## Results on band gap and electron affinity for sheets that contain tellurium

So far, 9 sheets that contain tellurium have been calculated with LDA in CP2K, and their band gap and electron affinity are listed in the table.

```json
[
  {"crystal": "InTe", "form": "parallel, Te over Te", "band gap (eV)": 1.232, "electron affinity (eV)": 4.107},
  {"crystal": "MoTe2", "form": "turned 180°, Te over a hollow", "band gap (eV)": 1.109, "electron affinity (eV)": 3.975},
  {"crystal": "As2Te2S", "form": "single layer", "band gap (eV)": 0.991, "electron affinity (eV)": 4.020},
  {"crystal": "Ge4TeSe3", "form": "single layer", "band gap (eV)": 0.793, "electron affinity (eV)": 3.525},
  {"crystal": "Bi3SbTeSe5", "form": "single layer", "band gap (eV)": 0.685, "electron affinity (eV)": 5.066},
  {"crystal": "MnBi2Te4", "form": "single layer", "band gap (eV)": 0.601, "electron affinity (eV)": 4.190},
  {"crystal": "Bi2Te3", "form": "2 layers", "band gap (eV)": 0.511, "electron affinity (eV)": 4.680},
  {"crystal": "Sc2Te3", "form": "single layer", "band gap (eV)": 0.355, "electron affinity (eV)": 5.035},
  {"crystal": "CrSnTe3", "form": "single layer", "band gap (eV)": 0.256, "electron affinity (eV)": 4.903}
]
```

Ranked by electron affinity, Bi3SbTeSe5 stands at the top with 5.066 eV and Ge4TeSe3 at the bottom with 3.525 eV. Looking across the table, electron affinity tends to fall as band gap rises, although the trend is not strict. The trend does not hold for InTe and Ge4TeSe3. Although InTe has the larger band gap (1.232 eV against 0.793 eV), its electron affinity is larger: 4.107 eV against 3.525 eV.